Band gap, electron affinity and ionisation energy of films that contain bismuth

The values in the following table, the band gap, electron affinity and ionisation energy of 8 films that contain bismuth, were obtained from r2SCAN+rVV10 calculations in VASP. The geometries were taken from an earlier relaxation with PBEsol, a method different from the one used here.

```
crystal          crystal structure                    film  band gap (eV)  electron affinity (eV)  ionisation energy (eV)
Bi2O3(001)                 P-42_1c                  11.1 Å          2.123                     4.7                    6.83
Bi2Se3(100)                   Pnma                  17.5 Å          1.204                     4.3                    5.49
GaBiO3(11-20)                  R3c                   8.3 Å          2.638                     4.0                    6.68
Al3InBi3As(010)                 Cm                   8.9 Å          0.807                     3.9                    4.73
AgBiS2(11-20)                 R-3m                   8.0 Å          1.007                     3.8                    4.83
GaBi(110)              zinc blende                   4.5 Å          0.777                     3.8                    4.55
KBiS2(11-20)                  R-3m                  12.3 Å          2.121                     2.5                    4.62
BaLaHfBiO6(001)                  –  9 Å, Bi at the surface          3.162                     2.3                    5.49
```

Of the crystals in the table, Bi2O3(001) has the highest ionisation energy, at 6.83 eV, while GaBi(110) has the lowest, at 4.55 eV. On the whole, the ionisation energy is higher where the band gap is larger, although the rule is not strict. One exception is KBiS2(11-20), which has a larger band gap than AgBiS2(11-20) (2.121 eV against 1.007 eV) but a lower ionisation energy (4.62 eV against 4.83 eV).